## Calculated density, lattice parameter a and band gap for crystals of space group P4/mmm that contain chlorine

Calculations with r2SCAN+D3(BJ) in VASP 6.6.1 were carried out for 12 crystals of space group P4/mmm that contain chlorine, and the resulting density, lattice parameter a and band gap are tabulated below. The mean atomic mass is not a calculated result but follows from the formula.

```
crystal,density (g/cm³),mean atomic mass (u),a (Å),band gap (eV)
Na2CaH2Cl2,1.66,23,4.14,3.1
Na2CdCl2F2,2.70,38,4.31,3.8
Rb2CaH2Cl2,2.39,41,4.56,4.2
K2CdCl2F2,2.83,43,4.45,4.1
CaAg2H2Cl2,3.79,47,4.06,0.0
Cs2CaH2Cl2,2.90,54,4.76,4.3
Rb2CdCl2F2,3.53,56,4.56,4.1
Cs2CdCl2F2,4.09,70,4.73,4.1
NaAgICl,4.71,73,4.12,0.8
CsNaICl,3.03,80,5.17,4.0
CsPbBrCl2,4.32,98,5.64,2.1
CsPbBr2Cl,4.51,107,5.92,2.0
```

The largest lattice parameter a in the table is found for CsPbBr2Cl (5.92 Å), the smallest for CaAg2H2Cl2 (4.06 Å). Crystals with a higher mean atomic mass tend to have a larger lattice parameter a as well. An exception is NaAgICl: its mean atomic mass is higher than that of Rb2CaH2Cl2 (73 u against 41 u), yet its lattice parameter a is smaller (4.12 Å against 4.56 Å). The mean lattice parameter a is 5.24 Å for the 5 crystals that contain caesium and 4.31 Å for all others in the table.